# Crystals that contain bismuth: maximum atomic spin moment, formation energy and mean nearest-neighbour distance

Here are the maximum atomic spin moment, formation energy and mean nearest-neighbour distance for 9 crystals that contain bismuth. All values were calculated with PBEsol, using VASP 6.6.1.

| crystal | max. spin moment of an atom (μB) | formation energy (eV/atom) | mean nearest-neighbour distance (Å) |
|---|---|---|---|
| NaLiFe2Bi2 (P4mm) | 2.509 | 0.0423 | 2.775 |
| VMnBi2Br2 (Pm) | 3.849 | -0.1557 | 2.626 |
| RuPb2BiO6 (Fm-3m) | 1.870 | -1.0148 | 2.167 |
| K3VBi2O9 (P4/mmm) | 0.152 | -1.4668 | 2.153 |
| InFeBi2O6 (R3) | 3.920 | -1.3461 | 2.092 |
| CoRuBi2O6 (P4/mmm) | 1.831 | -0.9046 | 2.075 |
| BaNi2Bi2O8 (R-3) | 0.634 | -1.1378 | 2.033 |
| LiCr4BiO8 (I-4m2) | 2.689 | -1.8614 | 2.007 |
| TiCo2BiO6 (R3) | 2.326 | -1.6240 | 1.964 |

NaLiFe2Bi2 has the largest mean nearest-neighbour distance in the table, 2.775 Å, and TiCo2BiO6 the smallest, 1.964 Å. There is a general tendency for the mean nearest-neighbour distance and the formation energy to rise together, though not in every case. Compare K3VBi2O9 and CoRuBi2O6: the mean nearest-neighbour distance is larger for K3VBi2O9 (2.153 Å, against 2.075 Å), but the formation energy is lower (-1.4668 eV/atom, against -0.9046 eV/atom).